Each row of the table is one of 20 crystals that contain aluminium. The columns give the mean nearest-neighbour distance and transverse speed of sound from MACE-MPA-0 calculations. MACE was used for all of them.

| crystal | structure | mean nearest-neighbour distance (Å) | transverse speed of sound (km/s) |
|---|---|---|---|
| TiAlIr2 | P4/mmm | 2.67 | 2.7 |
| AlCo2Ag | P4/mmm | 2.64 | 2.6 |
| AlGa3Bi3P | Pmm2 | 2.64 | 1.6 |
| VCr2AlSe6 | R3 | 2.53 | 2.6 |
| ZrAlNi2 | P6_3/mmc | 2.52 | 3.2 |
| NbAlCoCu | P4mm | 2.52 | 3.2 |
| AlNiCu | Imma | 2.48 | 2.8 |
| Ti4Al6Co7 | Im-3m | 2.48 | 3.2 |
| Al2Ga4AsP5 | P1 | 2.39 | 3.4 |
| AlWS4 | Cmmm | 2.34 | 2.5 |
| Ti4AlAsC2 | P-6m2 | 2.28 | 4.3 |
| Y2AlInN4 | P-4m2 | 2.14 | 3.2 |
| ScAlGa2N4 | P2/m | 2.11 | 4.2 |
| ZnAlSeN | R3m | 2.10 | 2.8 |
| YSc2AlO6 | R3 | 2.02 | 4.3 |
| Sc2AlInO6 | R3 | 2.00 | 4.2 |
| AlInO3 | R32 | 1.99 | 3.9 |
| ScAl2InO6 | R32 | 1.98 | 4.3 |
| AlGa4InN6 | Cm | 1.95 | 4.0 |
| Al2GaN3 | P3m1 | 1.91 | 5.1 |

A larger mean nearest-neighbour distance usually means a lower transverse speed of sound in this table. The link is a tendency, not an exact one. Compare Al2Ga4AsP5 with ZnAlSeN. The mean nearest-neighbour distance of Al2Ga4AsP5 is larger, 2.39 Å against 2.10 Å. But the transverse speed of sound of Al2Ga4AsP5 is higher, 3.4 km/s against 2.8 km/s. The mean nearest-neighbour distance of ScAlGa2N4 is 2.11 Å, and that of ZnAlSeN is 2.10 Å. These are close. The transverse speed of sound is not: 4.2 km/s for ScAlGa2N4, 2.8 km/s for ZnAlSeN.